## Crystals that contain chromium: mean nearest-neighbour distance and Debye temperature

For 13 crystals that contain chromium I ran PET-OMat-S calculations in UPET. The table gives the resulting mean nearest-neighbour distance and Debye temperature.

| crystal | structure | mean nearest-neighbour distance (Å) | elastic Debye temperature (K) |
|---|---|---|---|
| CrMoN2 | P-3m1 | 2.082 | 755.2 |
| Cr2AlGaO6 | R3 | 1.934 | 723.9 |
| TaCr2CN2 | P3m1 | 2.077 | 718.8 |
| Zr2CrMo5N8 | P2/m | 2.159 | 690.1 |
| TiCrAlC | P6_3mc | 2.183 | 686.4 |
| NbCr3C4 | C2/m | 1.995 | 672.4 |
| Cr5W2N7 | P-6m2 | 2.072 | 649.6 |
| Nb4CrN5 | I4/mmm | 2.150 | 593.9 |
| NbCr2Al2MoC2 | P3m1 | 2.201 | 591.2 |
| MnCr5 | Cmmm | 2.456 | 565.5 |
| NbCrMo | Imma | 2.665 | 321.5 |
| Nb2CrMo3 | R-3m | 2.698 | 291.0 |
| Cr2CdSe4 | spinel | 2.571 | 244.6 |

The mean nearest-neighbour distance ranges from 1.934 Å for Cr2AlGaO6 to 2.698 Å for Nb2CrMo3. Where the mean nearest-neighbour distance is larger, the Debye temperature is mostly lower. CrMoN2 and NbCr3C4 go against this. CrMoN2 has the larger mean nearest-neighbour distance (2.082 Å against 1.995 Å), yet its Debye temperature is higher: 755.2 K against 672.4 K.